## Densities of states near the Fermi level of crystals of three elements

Calculated values (revPBE, SIESTA 5.4.2) of the densities of states near the Fermi level for 20 crystals of three elements follow. The geometries come from a prior relaxation with PBEsol. The formula alone determines the mean atomic mass given in the table.

```
crystal    structure  mean atomic mass (u)  DOS within 0.2 eV of the Fermi level (states/eV per atom)
In2SbP          P3m1                 95.59                                                      0.044
Pd2SiGe       Pmn2_1                 78.39                                                      0.247
ZrTa2C3        P-3m1                 81.53                                                      0.280
Hf3WC4         Pm-3m                 95.92                                                      0.291
Ag3Pd3Sn2         Pm                110.04                                                      0.343
La2Al2I     P6_3/mmc                 91.74                                                      0.402
Al2Ni2Cu      I4/mmm                 46.98                                                      0.420
BaPd2As2      I4/mmm                100.00                                                      0.426
PdIrSi          Amm2                108.91                                                      0.434
Al4Pt3Ir          R3                110.67                                                      0.450
VAlO3            R32                 25.18                                                      0.505
VWC           Pmn2_1                 82.26                                                      0.509
V3WC4          Pm-3m                 48.09                                                      0.534
PdRuSi          Amm2                 78.52                                                      0.559
LaZnSn          Ima2                107.67                                                      0.563
RhPbBi          Ima2                173.03                                                      0.573
MnNi2Sn      Heusler                 72.76                                                      0.604
CsMn2P2       I4/mmm                 60.95                                                      0.607
BiSbSe4         Cmmm                107.77                                                      0.773
CaZr2Pb2      P4/nmm                127.39                                                      1.230
```

The highest density of states near the Fermi level in the table belongs to CaZr2Pb2 (1.230 states/eV per atom), the lowest to In2SbP (0.044 states/eV per atom). Mean atomic mass does not follow density of states near the Fermi level in any clear way across these crystals. The density of states near the Fermi level hardly separates LaZnSn (0.563 states/eV per atom) from RhPbBi (0.573 states/eV per atom). Their mean atomic mass does: 107.67 u against 173.03 u.